Table of maximum atomic spin moments for crystals that contain platinum

The table lists the maximum atomic spin moments of 8 crystals that contain platinum, as calculated with r2SCAN in Quantum ESPRESSO. Prior to these calculations, the structures had been relaxed with PBEsol. Unlike the other values, the mean atomic mass is obtained from the formula alone.

| crystal | structure | mean atomic mass (u) | max. spin moment of an atom (μB) |
|---|---|---|---|
| MnNi6Pt | P4/mmm | 75.27 | 3.69 |
| Co3Cu4Pt | P3m1 | 78.26 | 2.03 |
| FeNiPdPt | P4/mmm | 104.01 | 3.54 |
| CoNiPd2Pt2 | P2_1/m | 120.10 | 2.29 |
| CoNiPd2Pt2 | P4mm | 120.10 | 2.28 |
| MnFePt2 | P4/mmm | 125.24 | 4.00 |
| FeNiPt2 | Pmmm | 126.17 | 3.45 |
| CoNiPt4 | P4/nmm | 149.66 | 2.26 |

- For these crystals, the maximum atomic spin moment shows no clear dependence on the mean atomic mass.
- For the 4 crystals that contain cobalt, the maximum atomic spin moment averages 2.21 μB. The remaining crystals average 3.67 μB.
- MnFePt2 has the largest maximum atomic spin moment of the table, 4.00 μB, and Co3Cu4Pt the smallest, 2.03 μB.